Values of volume per atom and density for crystals of space group P-6m2

Below are 10 crystals of space group P-6m2. Their volume per atom and density come from calculations with PBE, run in VASP 6.6.1. One column needs no calculation at all. The mean atomic mass comes straight from the chemical formula.

| crystal | volume per atom (Å³) | density (g/cm³) | mean atomic mass (u) |
|---|---|---|---|
| InBiSe4 | 25.72 | 6.88 | 106.6 |
| Zr2Si3 | 18.38 | 4.82 | 53.3 |
| Zr3TiB4 | 13.01 | 5.82 | 45.6 |
| Zr | 23.40 | 6.47 | 91.2 |
| In3O2 | 18.69 | 6.69 | 75.3 |
| MgTiCd | 19.98 | 5.11 | 61.5 |
| Cu3Mo | 13.18 | 9.03 | 71.6 |
| Sn2TeO3 | 22.51 | 5.08 | 68.8 |
| Al4B3P | 12.21 | 2.91 | 21.4 |
| NbPdSe3 | 25.51 | 5.68 | 87.2 |

For the volume per atom, the two ends of the range are InBiSe4 and Al4B3P. InBiSe4 sits at the top with 25.72 Å³, and Al4B3P sits at the bottom with 12.21 Å³. For most crystals here, the volume per atom and the mean atomic mass change in the same direction. A larger volume per atom usually comes with a higher mean atomic mass.

MgTiCd and Cu3Mo go against this tendency. MgTiCd has the larger volume per atom of the two (19.98 Å³ and 13.18 Å³), but its mean atomic mass of 61.5 u is lower than that of Cu3Mo, which is 71.6 u. Another exception is Sn2TeO3 compared with In3O2. Sn2TeO3 has the larger volume per atom, 22.51 Å³ against 18.69 Å³. Yet its mean atomic mass is lower, 68.8 u compared with 75.3 u.